Values of outward shift of the neighbours and maximum gap near the Fermi level in carbon vacancies

The following table gives calculated outward shift of the neighbours and maximum gap near the Fermi level for 8 carbon vacancies. The calculations used r2SCAN as implemented in VASP.

```
crystal  crystal structure                                               defect  mean outward shift of neighbours (Å)  max. gap near the Fermi level (eV)
Si7SnC8                 Cm            C vacancy (site 5 of 8), cell of 31 atoms                                 0.080                                0.38
Y3C2I                P-3m1                          C vacancy, cell of 23 atoms                                 0.103                                0.40
ZrSiC2                P3m1  C vacancy (next to 1 Si and 3 Zr), cell of 31 atoms                                -0.090                                0.59
SrC2                  C2/c                          C vacancy, cell of 23 atoms                                -0.601                                0.67
Si5SnC6                 Cm            C vacancy (site 3 of 6), cell of 35 atoms                                -0.037                                0.83
GeC            zinc blende                          C vacancy, cell of 31 atoms                                -0.042                                0.93
TiSiC2                P3m1            C vacancy (site 3 of 6), cell of 35 atoms                                 0.179                                1.11
CaCO3                 R-3c                          C vacancy, cell of 29 atoms                                -0.457                                3.58
```

- The C vacancy in TiSiC2 shows the largest outward shift of the neighbours in the table (0.179 Å), while the C vacancy in SrC2 shows the smallest outward shift of the neighbours (-0.601 Å).
- Knowing the maximum gap near the Fermi level of one of these crystals gives little indication of its outward shift of the neighbours.
- A mean outward shift of the neighbours of 0.033 Å applies to the 4 crystals that contain silicon, while the rest average -0.249 Å.